We report the minimum direct gap, electron affinity and ionisation energy of 16 films that contain lithium. Every value results from a calculation with r2SCAN in GPAW. We relax all crystal structures with PBEsol before these calculations.

```
crystal            crystal structure                     film  minimum direct gap (eV)  electron affinity (eV)  ionisation energy (eV)
Na3Li2Zn5Sb5(100)                  –  11 Å, Li at the surface                     0.36                   3.932                     4.3
BaLiGaP2(100)                  I-4m2                    7.9 Å                     0.51                   3.766                     3.9
Li2Cu4S3(001)                      –   8 Å, Li at the surface                     0.72                   2.388                     3.1
Li3As(111)                Cu3Au type                    4.5 Å                     1.03                   4.050                     4.2
Li3N(10-10)                   P6/mmm                   12.5 Å                     1.41                   1.641                     2.8
NaLiGa2Te4(100)                  I-4                   13.5 Å                     1.85                   3.704                     5.5
LiScS2(11-20)                  P-6m2                    8.7 Å                     1.99                   3.367                     5.3
Li2In2TeS3(11-20)                  –   8 Å, Te at the surface                     2.33                   3.803                     6.1
LiGaSeS(100)                  Pmn2_1                    9.7 Å                     2.57                   3.634                     6.0
LiGaS2(100)                   Pna2_1                   16.4 Å                     2.94                   3.381                     6.3
LiInS2(11-20)                      –    8 Å, S at the surface                     3.02                   3.718                     6.7
LiC(010)                        Immm                   21.7 Å                     3.14                   3.434                     6.5
Li2O(111)               antifluorite                    7.9 Å                     3.41                   0.723                     4.1
LiAlH4(110)                    P-43m                   14.2 Å                     4.52                   3.148                     7.1
LiCl(110)                          –   7 Å, Li at the surface                     5.94                   1.181                     7.1
Li2HfF6(10-10)                 P-31m                   17.2 Å                     8.36                   0.931                     9.3
```

A higher ionisation energy mostly goes with a larger minimum direct gap in this set. Compared with Li2O(111), Li2In2TeS3(11-20) has a higher ionisation energy (6.1 eV against 4.1 eV), yet a smaller minimum direct gap (2.33 eV against 3.41 eV), contrary to the trend. Li2HfF6(10-10) has the largest minimum direct gap in the table (8.36 eV), and Na3Li2Zn5Sb5(100) has the smallest minimum direct gap (0.36 eV).